Listed are 13 crystals that contain oxygen with their minimum direct gaps, as calculated by PBEsol in GPAW. The geometries were taken from an earlier relaxation with PBE. Mean atomic masses were determined from the formulae and are not outputs of the calculations.

```json
[
  {"crystal": "LiNiClO6", "structure": "P312", "minimum direct gap (eV)": 1.25, "mean atomic mass (u)": 21.90},
  {"crystal": "ZrZnB2O6", "structure": "R-3", "minimum direct gap (eV)": 3.99, "mean atomic mass (u)": 27.42},
  {"crystal": "Al3SbAs2O12", "structure": "C2", "minimum direct gap (eV)": 3.15, "mean atomic mass (u)": 30.25},
  {"crystal": "TiGeO4", "structure": "P-42_1m", "minimum direct gap (eV)": 1.41, "mean atomic mass (u)": 30.75},
  {"crystal": "BaMgTi2O6", "structure": "Amm2", "minimum direct gap (eV)": 3.22, "mean atomic mass (u)": 35.34},
  {"crystal": "YScO3", "structure": "P3m1", "minimum direct gap (eV)": 3.86, "mean atomic mass (u)": 36.37},
  {"crystal": "HfTi3O8", "structure": "P3m1", "minimum direct gap (eV)": 3.25, "mean atomic mass (u)": 37.51},
  {"crystal": "BaNb2V2O11", "structure": "R-3m", "minimum direct gap (eV)": 2.10, "mean atomic mass (u)": 37.56},
  {"crystal": "TaSi2BiO8", "structure": "I-4m2", "minimum direct gap (eV)": 1.62, "mean atomic mass (u)": 47.84},
  {"crystal": "MgHfO3", "structure": "R3c", "minimum direct gap (eV)": 5.07, "mean atomic mass (u)": 50.16},
  {"crystal": "KNaTa2O6", "structure": "P4/mmm", "minimum direct gap (eV)": 2.25, "mean atomic mass (u)": 52.00},
  {"crystal": "In2CdO4", "structure": "spinel", "minimum direct gap (eV)": 0.86, "mean atomic mass (u)": 58.01},
  {"crystal": "Ba2SnO4", "structure": "I4/mmm", "minimum direct gap (eV)": 2.69, "mean atomic mass (u)": 65.34}
]
```

Of the crystals listed, MgHfO3 has the largest minimum direct gap, at 5.07 eV, and In2CdO4 the smallest, at 0.86 eV. For the crystals listed, the mean atomic mass shows no clear dependence on the minimum direct gap.